Computed quasiparticle mass enhancement and Sommerfeld coefficient for crystals that contain iridium

The following table summarizes the quasiparticle mass enhancement and Sommerfeld coefficient of 10 crystals that contain iridium, as calculated with w2dynamics 1.1.5 on the bands of Quantum ESPRESSO 7.5 at the PBEsol+DMFT level. The atomic positions and cell parameters had been optimized with r2SCAN before these calculations were performed. DMFT describes the paramagnet at 600 K.

| crystal | mass enhancement | Sommerfeld coefficient γ (mJ/(K²·mol of atoms)) |
|---|---|---|
| VIr (Cmmm) | 1.3 | 2.3 |
| Ti3Ir (Pm-3n) | 1.2 | 4.7 |
| NiIrGe2 (Pmc2_1) | 1.1 | 0.8 |
| IrRu (P4/nmm) | 1.1 | 2.4 |
| NiIrSn4 (P4/mmm) | 1.1 | 0.9 |
| Al2RhIr (Heusler) | 1.1 | 0.9 |
| Ni4Ir5 (I4/mmm) | 1.3 | 5.3 |
| Co3Ni3Ir (R3m) | 2.3 | 12.8 |
| HfTiIr6 (Fm-3m) | 1.0 | 1.7 |
| Ni2Ir2SiGe (P4mm) | 1.2 | 2.8 |

- The smallest Sommerfeld coefficient is obtained for NiIrGe2, with 0.8 mJ/(K²·mol of atoms), and the largest for Co3Ni3Ir, with 12.8 mJ/(K²·mol of atoms).
- On the whole, crystals with a larger quasiparticle mass enhancement are found to have a larger Sommerfeld coefficient.
- This tendency does not hold for NiIrGe2 and HfTiIr6. Although NiIrGe2 has the larger quasiparticle mass enhancement of the two (1.1 against 1.0), its Sommerfeld coefficient, 0.8 mJ/(K²·mol of atoms), is smaller than that of HfTiIr6, 1.7 mJ/(K²·mol of atoms).